## Calculated density, formation energy, volume per atom and band gap for a set of crystals of space group Imm2

The table lists the density, formation energy, volume per atom and band gap of 11 crystals of space group Imm2, calculated at the r2SCAN+rVV10 level with VASP 6.6.1.

| crystal | density (g/cm³) | formation energy (eV/atom) | volume per atom (Å³) | band gap (eV) |
|---|---|---|---|---|
| Al2GaP3 | 3.0 | -0.654 | 20.292 | 1.852 |
| Al2GaBi3 | 6.5 | 0.025 | 31.750 | 0.000 |
| WMo3S8 | 5.6 | -1.040 | 18.086 | 1.029 |
| Al2GaSb3 | 4.7 | -0.213 | 29.077 | 1.037 |
| YGaInN3 | 7.1 | -0.723 | 12.264 | 1.119 |
| Ta2WMoSe8 | 8.2 | -0.788 | 21.562 | 0.000 |
| TaMo3Se8 | 7.2 | -0.786 | 21.041 | 0.000 |
| Al2GaAs3 | 4.3 | -0.546 | 22.677 | 1.715 |
| GeSn2Pb2 | 6.9 | 0.181 | 34.846 | 0.000 |
| ReMo3Se8 | 7.4 | -0.603 | 20.674 | 0.000 |
| YScInN3 | 6.2 | -1.430 | 12.881 | 1.593 |

Crystals with a larger band gap tend to have a lower density. A counterexample is given by YGaInN3 and Al2GaBi3. With a band gap of 1.119 eV, YGaInN3 exceeds Al2GaBi3 (0.000 eV) in this respect, but its density, 7.1 g/cm³, is higher than the 6.5 g/cm³ found for Al2GaBi3. The mean density is 4.6 g/cm³ for the 4 crystals that contain aluminium and 6.9 g/cm³ for all others. Along Al2GaP3 3.0 g/cm³, Al2GaAs3 4.3 g/cm³, Al2GaSb3 4.7 g/cm³, Al2GaBi3 6.5 g/cm³, the density grows with each step down the group. The density ranges from 3.0 g/cm³ for Al2GaP3 to 8.2 g/cm³ for Ta2WMoSe8.